Listed here are 6 crystals with the wurtzite structure together with their lattice parameter c and minimum direct gap, each calculated with rSCAN in GPAW.

| crystal | c (Å) | minimum direct gap (eV) |
|---|---|---|
| MgO | 5.027 | 4.23 |
| MgTe | 7.459 | 3.09 |
| GeC | 5.303 | 3.33 |
| SnC | 5.821 | 1.25 |
| AlAs | 6.590 | 2.25 |
| SiC | 5.050 | 4.48 |

The minimum direct gap ranges from 1.25 eV for SnC to 4.48 eV for SiC. The lattice parameter c and the minimum direct gap tend to move in opposite directions: where the lattice parameter c is larger, the minimum direct gap is mostly smaller. Comparing MgTe with SnC gives a counterexample. The lattice parameter c is larger for MgTe (7.459 Å against 5.821 Å), while the minimum direct gap is larger (3.09 eV against 1.25 eV). Along SiC 4.48 eV, GeC 3.33 eV, SnC 1.25 eV, where a single element moves down its group, each step brings a smaller value of the minimum direct gap.